This table gives maximum atomic spin moment and maximum gap near the Fermi level for 9 point defects in crystals that contain manganese. None of these values are measured. They come from r2SCAN calculations carried out in the unnamed plane-wave code. Before these calculations, the structures were relaxed with a different method, PBEsol.

<table>
<tr><th>crystal</th><th>crystal structure</th><th>defect</th><th>max. spin moment of an atom (μB)</th><th>max. gap near the Fermi level (eV)</th></tr>
<tr><td>Na6MnCl8</td><td>Fm-3m</td><td>Cl vacancy (5-fold site), cell of 29 atoms</td><td>4.441</td><td>1.9</td></tr>
<tr><td>MnBi2Se4</td><td>C2/m</td><td>Mn-on-Bi antisite (6-fold site), cell of 28 atoms</td><td>4.286</td><td>0.8</td></tr>
<tr><td>MnNiF4</td><td>Cmmm</td><td>Bi-doped, cell of 24 atoms</td><td>4.204</td><td>1.6</td></tr>
<tr><td>MnH4Cl2O2</td><td>C2/m</td><td>Cr-doped, cell of 36 atoms</td><td>4.131</td><td>1.7</td></tr>
<tr><td>MnHg2S3</td><td>I-4m2</td><td>Se-doped, cell of 24 atoms</td><td>4.040</td><td>0.5</td></tr>
<tr><td>Mn2FeCuO6</td><td>R3</td><td>Cu vacancy, cell of 39 atoms</td><td>3.708</td><td>0.3</td></tr>
<tr><td>Ca2Ti2MnO8</td><td>C2/m</td><td>H interstitial, cell of 27 atoms</td><td>2.940</td><td>2.4</td></tr>
<tr><td>Li2MnO3</td><td>C2/m</td><td>O vacancy (site 2 of 2), cell of 35 atoms</td><td>2.916</td><td>1.8</td></tr>
<tr><td>MnZnO3</td><td>R32</td><td>Pr-doped, cell of 40 atoms</td><td>2.428</td><td>1.4</td></tr>
</table>

The maximum gap near the Fermi level is largest for the H interstitial in Ca2Ti2MnO8 (2.4 eV) and smallest for the Cu vacancy in Mn2FeCuO6 (0.3 eV). The maximum gap near the Fermi level and the maximum atomic spin moment do not appear to be related in any clear way for these crystals.